# Crystals of space group C2 and their calculated maximum zone-centre phonon frequency without LO shift, formation energy and Young's modulus

In the table below are the maximum zone-centre phonon frequency without LO shift, formation energy and Young's modulus of 11 crystals of space group C2. These values were not taken from elsewhere but calculated by us with PET-OMat-S in UPET.

```
crystal      max. phonon at Γ, no LO shift (cm⁻¹)  formation energy (eV/atom)  Young's modulus (GPa)
Si3Pb3N8                                   889.18                       0.096                 149.81
TaCrP8                                     496.77                      -0.280                 166.24
NbCrP8                                     488.87                      -0.295                 176.41
VCrP8                                      482.22                      -0.324                 183.33
MgAl2Se2S2                                 420.41                      -1.089                  52.45
Sc2Cu2SeS3                                 342.39                      -1.112                  33.94
MgIn2Se2S2                                 311.20                      -0.780                  35.73
V2MnCuSe7                                  296.45                      -0.331                  26.31
Al2GaIn2Sb5                                289.70                      -0.125                  58.35
In2Cu2Te3S                                 264.42                      -0.317                  51.46
Cd4Bi6ICl                                  171.13                      -0.160                  13.61
```

On the whole, crystals with a higher Young's modulus also tend to have a higher maximum zone-centre phonon frequency without LO shift, although the trend is not without exceptions. This tendency does not hold everywhere. VCrP8 has a higher Young's modulus than Si3Pb3N8 (183.33 GPa against 149.81 GPa), yet its maximum zone-centre phonon frequency without LO shift of 482.22 cm⁻¹ is lower than the 889.18 cm⁻¹ of Si3Pb3N8. Of all the entries, Si3Pb3N8 shows the highest maximum zone-centre phonon frequency without LO shift, namely 889.18 cm⁻¹, and Cd4Bi6ICl the lowest, namely 171.13 cm⁻¹. The values VCrP8 482.22 cm⁻¹, NbCrP8 488.87 cm⁻¹, TaCrP8 496.77 cm⁻¹ show the maximum zone-centre phonon frequency without LO shift rising with every step down the group of the one element that changes.